For 9 crystals that contain zinc we calculated the effective electron mass, effective hole mass and mean nearest-neighbour distance with PBEsol, using VASP 6.6.1, and collected the results in the table below. The mean atomic mass is included for reference. It follows from the formula and involves no calculation of the crystal.

```
crystal               mean atomic mass (u)  electron mass (mₑ)  hole mass (mₑ)  mean nearest-neighbour distance (Å)
ZnS (P6_3/mmc)                          49               0.215             0.5                                 2.24
Mg3Zn5Se8 (Pm)                          64               0.128             0.4                                 2.47
ZnCd6S7 (Cm)                            69               0.119             0.3                                 2.47
Zn3HgSeS3 (Pm)                          71               0.101             0.3                                 2.37
MgZnCd2Se4 (Imm2)                       79               0.092             0.3                                 2.53
Na2Zn3Te4 (P-43m)                       84               0.094             0.2                                 2.77
MgZn3CdTe5 (R3m)                        97               0.088             0.3                                 2.66
Zn3Cd2Te5 (R3m)                        106               0.071             0.2                                 2.67
Mg2ZnCdHg2Te6 (Pmm2)                   116               0.062             0.2                                 2.76
```

The mean nearest-neighbour distance ranges from 2.24 Å for ZnS to 2.77 Å for Na2Zn3Te4. As a rule, the effective hole mass is smaller where the mean nearest-neighbour distance is larger. This is a tendency, not a strict law. Mg3Zn5Se8 and Zn3HgSeS3 go against this tendency. Mg3Zn5Se8 has the larger mean nearest-neighbour distance of the two (2.47 Å against 2.37 Å), yet its effective hole mass (0.4 mₑ) is larger than that of Zn3HgSeS3 (0.3 mₑ).